**Results for point defects in crystals that contain selenium: outward shift of the neighbours, maximum shift of a host atom and defect formation energy**

For 12 point defects in crystals that contain selenium, the outward shift of the neighbours, maximum shift of a host atom and defect formation energy were calculated with MACE-MPA-0, using MACE 0.3.16. The results are given in the table below.

| crystal | crystal structure | defect | mean outward shift of neighbours (Å) | max. shift of a host atom (Å) | defect formation energy (eV) |
|---|---|---|---|---|---|
| Mg4Se3S | Pm | S vacancy, cell of 31 atoms | -0.316 | 0.397 | 4.549 |
| Cu3SbSe4 | I-42m | Sb-on-Cu antisite (site 1 of 2), cell of 32 atoms | 0.305 | 0.358 | 1.028 |
| Zn4Te2SeS | P-42m | Te-on-S antisite, cell of 32 atoms | 0.249 | 0.249 | 0.376 |
| Y2Se2S | P-6m2 | Se-on-S antisite, −1% biaxial strain in the (0001) plane, cell of 35 atoms | 0.084 | 0.214 | 0.929 |
| CrAgSe2 | R3m | Ag-on-Cr antisite, +1% biaxial strain in the (0001) plane, cell of 28 atoms | 0.136 | 0.203 | 1.602 |
| MgZn4SeS4 | R3m | Zn vacancy (site 1 of 4), cell of 29 atoms | -0.120 | 0.179 | 3.304 |
| Nb5Se4 | I4/m | Nb vacancy (7-fold site), cell of 26 atoms | -0.067 | 0.172 | -0.319 |
| ZnCdSeS | P3m1 | Se-on-S antisite, −1.5% biaxial strain in the (0001) plane, cell of 36 atoms | 0.100 | 0.167 | 0.170 |
| GeSb2Te3Se | – | Ge-on-Se antisite, sheet, cell of 28 atoms | -0.083 | 0.151 | 1.354 |
| Mg2BeSeS2 | P3m1 | Se-on-S antisite (next to 3 Be and 1 Mg), cell of 24 atoms | 0.089 | 0.108 | -0.028 |
| FeCuIr4Se8 | F-43m | Fe-on-Ir antisite, cell of 28 atoms | -0.031 | 0.076 | 0.154 |
| Ga2SeS | – | S-on-Se antisite, sheet, cell of 32 atoms | -0.029 | 0.036 | -0.107 |

Knowing the defect formation energy of a crystal in this table says little about its outward shift of the neighbours. For these defects, which are neutral, the energies are based on exchanging atoms with the pure elements.